This table gives calculated values of the band gap and transverse speed of sound for 9 crystals that contain scandium, with every calculation done in the unnamed plane-wave code at the PBEsol level.

| crystal | structure | band gap (eV) | transverse speed of sound (km/s) |
|---|---|---|---|
| Sc3Ga2InN6 | C2/m | 1.58 | 4.2 |
| Sc2PSe | R-3m | 0.00 | 3.8 |
| Sc2TeSe | R-3m | 0.00 | 2.6 |
| Y2ScAg3O6 | C2/m | 2.42 | 2.4 |
| Sc2TaNbRu4 | P4/nmm | 0.00 | 3.2 |
| Sc2GaC2 | I4/mmm | 0.00 | 4.5 |
| Sc3AlN4 | P-6m2 | 0.91 | 4.5 |
| ScZrTaO6 | P4_2nm | 3.32 | 3.9 |
| ScAgS2 | P3m1 | 1.34 | 2.2 |

For these crystals, the band gap and the transverse speed of sound vary without any clear connection to each other. These calculations cannot tell whether every one of these crystals can be produced, and some of them are known only as hypothetical structures.